# Calculated gap between filled and empty levels, distance to the site's neighbours and substitution energy, rubidium-doped crystals

For 6 rubidium-doped crystals I ran PBEsol calculations in Quantum ESPRESSO. The table gives the resulting gap between filled and empty levels, distance to the site's neighbours and substitution energy.

| crystal | crystal structure | defect | gap between filled and empty levels (eV) | mean distance to neighbours (Å) | substitution energy (eV) |
|---|---|---|---|---|---|
| K3TaO8 | I-42m | Rb-doped, cell of 24 atoms | 3.2 | 2.8021 | 0.062 |
| K3GaO3 | C2/m | Rb-doped, cell of 28 atoms | 2.8 | 2.8290 | 0.223 |
| KH | rock salt | Rb-doped, cell of 32 atoms | 3.2 | 2.8645 | 0.096 |
| SrMgSe2 | R-3m | Rb-doped, −1.5% biaxial strain in the (0001) plane, cell of 28 atoms | 0.0 | 3.1663 | 3.270 |
| KCl | rock salt | Rb-doped, cell of 32 atoms | 5.1 | 3.1848 | 0.050 |
| K4ZnAsP | R3m | Rb-doped, cell of 28 atoms | 0.9 | 3.6883 | 0.070 |

A larger gap between filled and empty levels tends to go with a lower substitution energy, though not in every case. Compare Rb-doped K3GaO3 and Rb-doped K4ZnAsP. The gap between filled and empty levels of Rb-doped K3GaO3 is larger (2.8 eV against 0.9 eV), but its substitution energy, 0.223 eV, is higher than that of Rb-doped K4ZnAsP, 0.070 eV.

All defects here are neutral. Their energies refer to exchange of atoms with the pure elements.